### Crystals that contain niobium and their minimum direct gap, effective electron mass and formation energy

Listed here are 12 crystals that contain niobium with their minimum direct gap, effective electron mass and formation energy, each obtained from a PBEsol calculation in VASP 6.6.1.

| crystal | structure | minimum direct gap (eV) | electron mass (mₑ) | formation energy (eV/atom) |
|---|---|---|---|---|
| TaNbO5 | Pmn2_1 | 2.72 | 0.536 | -2.8299 |
| LaLuTaNbO8 | P2 | 3.69 | 2.289 | -3.2726 |
| BaScNbPbO6 | R3 | 2.85 | 0.850 | -2.8316 |
| Rb2NbSbO6 | Fm-3m | 1.98 | 0.338 | -2.0892 |
| K2Li2Ta3NbO12 | R3 | 2.74 | 1.076 | -2.6929 |
| TaNb2PO10 | P4mm | 0.46 | 0.377 | -2.4379 |
| NbFeAs | half-Heusler | 1.32 | 0.293 | -0.6015 |
| BaSrScNbO6 | R3 | 2.97 | 0.678 | -3.2537 |
| NbInSi2O8 | I-4m2 | 3.20 | 1.561 | -2.5512 |
| NbAg3Se4 | P-43m | 1.78 | 1.168 | -0.3860 |
| Ta3NbO10 | P4mm | 1.25 | 0.386 | -2.7206 |
| Ba2SrZr2Nb2O12 | R-3m | 2.14 | 0.577 | -3.1707 |

With some exceptions, the crystals whose minimum direct gap is larger also show a larger effective electron mass. For TaNbO5 and NbAg3Se4, things go the other way: TaNbO5 leads in minimum direct gap with 2.72 eV against 1.78 eV, but its effective electron mass is smaller, at 0.536 mₑ compared with 1.168 mₑ. One more exception appears for Rb2NbSbO6 and Ta3NbO10. Even though Rb2NbSbO6 has the larger minimum direct gap, 1.98 eV versus 1.25 eV for Ta3NbO10, the effective electron mass of Rb2NbSbO6 is smaller, with 0.338 mₑ versus 0.386 mₑ. The largest minimum direct gap in the table belongs to LaLuTaNbO8, at 3.69 eV, and the smallest to TaNb2PO10, at 0.46 eV.